This screening covered 21 crystals that contain sulfur. Their shear modulus and elastic constant C13 were computed with PET-MAD-S 1.6 in UPET and are collected in the table.

```
crystal,structure,shear modulus (GPa),C13 (GPa)
Hg4TeS3,P3m1,13.51,34.7
Mg3Hg2SeS4,R3m,16.30,40.1
CdPbS2,R-3m,25.35,49.7
LiAlS2,P3m1,21.02,20.0
Zn5TeS4,R3m,31.93,39.1
ScZn2S3F,P-6m2,13.12,58.3
Sn2SN,P4/mmm,37.96,31.0
Mg4PbS5,I4/mmm,43.67,39.6
Zn5Hg3SeS7,P3m1,23.13,44.0
LiScSeS,P-6m2,17.18,21.6
Hg2TeS,P3m1,13.41,30.3
Hg2SeS,R-3m,15.26,50.3
Zn2Cd2SeS3,P3m1,22.02,42.1
Zn2HgTe2S,P3m1,20.44,31.8
Cd6Se5S,P3m1,16.23,36.5
In2CS,R-3m,57.77,56.8
Ga2CS,P3m1,58.63,31.1
Ge2Sn2Se3S,R-3m,31.03,43.1
In2CuPS2,I-4m2,26.93,56.6
TaNbS8,P422,56.17,9.8
Be4CdS5,R3m,47.65,39.7
```

ScZn2S3F has the highest elastic constant C13 in the set, at 58.3 GPa, while the lowest elastic constant C13 belongs to TaNbS8, at 9.8 GPa. No clear relation between shear modulus and elastic constant C13 shows up in this table. Compare In2CS (shear modulus 57.77 GPa, elastic constant C13 56.8 GPa) with Ga2CS (shear modulus 58.63 GPa, elastic constant C13 31.1 GPa). The shear modulus nearly agrees, while the elastic constant C13 does not.

It should be kept in mind that such calculations cannot tell us whether every one of these crystals can actually be made. Some are known only on paper.